Calculated mean nearest-neighbour distance, surface energy and work function of films with (001) faces

The table below lists the mean nearest-neighbour distance, surface energy and work function of 15 films with (001) faces, all calculated with PBEsol in GPAW 26.7.0.

```
crystal        crystal structure    film  mean nearest-neighbour distance (Å)  surface energy (J/m²)  work function (eV)
VW2Si6(001)                 Immm   9.5 Å                                2.537                   3.04                 4.9
CoSi(001)                  P2_13   6.6 Å                                2.288                   2.23                 4.6
WMo2Si6(001)                C222  19.7 Å                                2.521                   2.20                 4.3
TiSi2(001)                  Fddd  10.6 Å                                2.518                   2.12                 3.8
NiRuSiGe(001)               P2_1  14.1 Å                                2.369                   1.90                 4.8
HfSi2(001)                  Cmcm   9.1 Å                                2.526                   1.73                 4.4
RuO2(001)                   Pa-3   4.8 Å                                1.866                   1.69                 5.2
NbC(001)               rock salt  13.3 Å                                2.166                   1.66                 3.8
Ti(001)                      fcc   4.1 Å                                2.695                   1.61                 4.1
VC(001)                rock salt  12.3 Å                                2.011                   1.49                 4.3
PtGe2(001)                  Pnnm  11.7 Å                                2.462                   1.20                 4.6
Si(001)                 I4_1/amd  10.6 Å                                2.436                   0.99                 4.4
AgAu2Sn(001)                Cmcm   9.8 Å                                2.889                   0.66                 4.7
In(001)                   I4/mmm  11.2 Å                                3.284                   0.50                 4.1
Ge3Sn4(001)                 C2/m  12.3 Å                                2.810                   0.41                 4.3
```

No clear tendency links the work functions to the surface energies of these crystals.